**The transverse speed of sound, density, Fermi velocity and elastic constant C44 of crystals with the Heusler structure as calculated**

Listed here are the transverse speed of sound, density, Fermi velocity and elastic constant C44 of 8 crystals with the Heusler structure, each value calculated with PBE in the unnamed plane-wave code.

\begin{tabular}{lrrrr}
\hline
crystal & transverse speed of sound (km/s) & density (g/cm³) & mean Fermi velocity (×10⁵ m/s) & C44 (GPa) \\
\hline
TiCo2Mo & 2.9 & 8.05 & 3.1 & 91 \\
FeCo2Si & 3.4 & 7.53 & 3.0 & 133 \\
Zn2RhRu & 2.5 & 10.06 & 3.3 & 111 \\
TiCo2Sn & 3.0 & 8.36 & 3.5 & 98 \\
Al2CoNi & 3.6 & 5.97 & 4.2 & 128 \\
Al2FeCo & 4.5 & 5.99 & 3.1 & 142 \\
TiBeCo2 & 4.0 & 6.66 & 3.2 & 109 \\
CrCo2Si & 3.6 & 7.35 & 2.0 & 147 \\
\hline
\end{tabular}

The density ranges from 5.97 g/cm³ for Al2CoNi to 10.06 g/cm³ for Zn2RhRu. The transverse speed of sound and the density tend to move in opposite directions, with some exceptions. I note TiBeCo2 and Al2CoNi as one departure from the rule. The transverse speed of sound of TiBeCo2 (4.0 km/s) is higher than that of Al2CoNi (3.6 km/s), and still its density, 6.66 g/cm³, is higher than 5.97 g/cm³.